# Calculated maximum shift of a host atom, defect formation energy and outward shift of the neighbours for point defects in crystals that contain arsenic

Quantum ESPRESSO 7.5 calculations at the PBE level provide the maximum shift of a host atom, defect formation energy and outward shift of the neighbours listed here for 7 point defects in crystals that contain arsenic.

<table>
<tr><th>crystal</th><th>crystal structure</th><th>defect</th><th>max. shift of a host atom (Å)</th><th>defect formation energy (eV)</th><th>mean outward shift of neighbours (Å)</th></tr>
<tr><td>GaInAsP</td><td>R3m</td><td>Ga vacancy, cell of 27 atoms</td><td>0.285</td><td>3.629</td><td>−0.209</td></tr>
<tr><td>In2AsP</td><td>P-4m2</td><td>P vacancy, cell of 31 atoms</td><td>0.228</td><td>2.518</td><td>−0.208</td></tr>
<tr><td>AlGa2As2P</td><td>I-4m2</td><td>Al vacancy, +2% biaxial strain in the (001) plane, cell of 29 atoms</td><td>0.205</td><td>3.917</td><td>−0.205</td></tr>
<tr><td>ZnSnAs2</td><td>P3m1</td><td>Zn vacancy, cell of 35 atoms</td><td>0.169</td><td>1.848</td><td>−0.169</td></tr>
<tr><td>ZrAs</td><td>P6_3/mmc</td><td>Zr vacancy, cell of 31 atoms</td><td>0.138</td><td>0.507</td><td>−0.082</td></tr>
<tr><td>In4As3P</td><td>P-43m</td><td>As-on-In antisite, cell of 32 atoms</td><td>0.046</td><td>1.543</td><td>−0.027</td></tr>
<tr><td>Al3In2Sb4As</td><td>R3m</td><td>Sb-on-Al antisite (site 2 of 3), cell of 30 atoms</td><td>0.275</td><td>1.569</td><td>0.258</td></tr>
</table>

The table shows a tendency for a higher defect formation energy to go along with a smaller outward shift of the neighbours. Not every pair follows this. For the Sb-on-Al antisite in Al3In2Sb4As, the defect formation energy is higher than for the Zr vacancy in ZrAs (1.569 eV against 0.507 eV), but the outward shift of the neighbours is larger (0.258 Å against −0.082 Å). The defects are neutral, and their energies are for atoms exchanged with the pure elements.